This file holds volume per atom and formation energy for 9 crystals that contain lithium. The values come from PET-OMat-S calculations run in UPET 0.3.1. The mean atomic mass is given by the formula of each crystal. It is not a result of the calculations.

```
crystal	structure	mean atomic mass (u)	volume per atom (Å³)	formation energy (eV/atom)
Li2InPt	F-43m	80.95	16.232	-0.59
LiCu2	CdI2 type	44.68	12.183	-0.02
Sr3CaLiGaAs4	Cm	67.93	27.345	-1.00
LiMgN	half-Heusler	15.08	10.461	-0.69
LiAlSe2	R3m	47.97	23.709	-0.98
LiNd2AgP4	P-4m2	65.90	19.371	-0.89
Li4AlCu2Ag	R-3m	36.21	14.036	-0.08
Li3Au	P4/mmm	54.45	19.367	-0.01
Li3Fe	Cu3Au type	19.17	15.489	0.39
```

Among these crystals, the volume per atom of Sr3CaLiGaAs4 is largest, at 27.345 Å³. The volume per atom of LiMgN is smallest, at 10.461 Å³. The table shows a trend. Where the mean atomic mass is higher, the volume per atom is mostly larger. Li2InPt is an exception. Its mean atomic mass is higher than that of LiAlSe2 (80.95 u against 47.97 u). Yet its volume per atom is smaller: 16.232 Å³ against 23.709 Å³.